Crystals of space group R3m and their density of states near the Fermi level, band gap and volume per atom

For 17 crystals of space group R3m, the table gives density of states near the Fermi level, band gap and volume per atom. The values come from AM05 calculations run in SIESTA 5.4.2. Only the mean atomic mass is not calculated. It is fixed by the formula.

| crystal | mean atomic mass (u) | DOS within 0.2 eV of the Fermi level (states/eV per atom) | band gap (eV) | volume per atom (Å³) |
|---|---|---|---|---|
| SiSn5Pb4 | 145 | 0.2 | 0.00 | 36.52 |
| InTe3 | 124 | 0.7 | 0.00 | 30.29 |
| GaInSbAs | 95 | 0.1 | 0.00 | 29.20 |
| SiGe4Sn5 | 91 | 0.1 | 0.00 | 29.13 |
| AlCuTe2 | 86 | 0.1 | 0.00 | 27.75 |
| AgTe3 | 123 | 0.6 | 0.00 | 27.48 |
| AuSbAsI | 130 | 0.6 | 0.00 | 27.26 |
| SiGe2Sn | 73 | 0.0 | 0.00 | 25.31 |
| CuBiS2 | 84 | 0.4 | 0.00 | 23.21 |
| GaInAsN | 68 | 0.1 | 0.00 | 19.31 |
| GeSn5C4 | 71 | 0.3 | 0.00 | 18.57 |
| MnZnSeS | 58 | 0.2 | 0.00 | 17.36 |
| HfCoSi2Ge2 | 73 | 0.3 | 0.00 | 15.89 |
| Al2Cu2Pt | 75 | 0.4 | 0.00 | 13.57 |
| Be2SeSO2 | 27 | 0.2 | 0.00 | 11.85 |
| WMoN | 98 | 0.5 | 0.00 | 11.85 |
| Nb3VWC5 | 57 | 0.5 | 0.00 | 10.45 |

The largest volume per atom in the table belongs to SiSn5Pb4, at 36.52 Å³, and the smallest to Nb3VWC5, at 10.45 Å³. Crystals with a higher mean atomic mass mostly have a larger volume per atom as well. WMoN and SiGe2Sn go against this: WMoN has the higher mean atomic mass of the two (98 u against 73 u), yet its volume per atom is smaller, 11.85 Å³ against 25.31 Å³. Split by whether they contain tellurium, the crystals differ in mean volume per atom: 28.51 Å³ for those 3, 20.68 Å³ for the others. Band gaps calculated with AM05 are usually smaller than measured ones.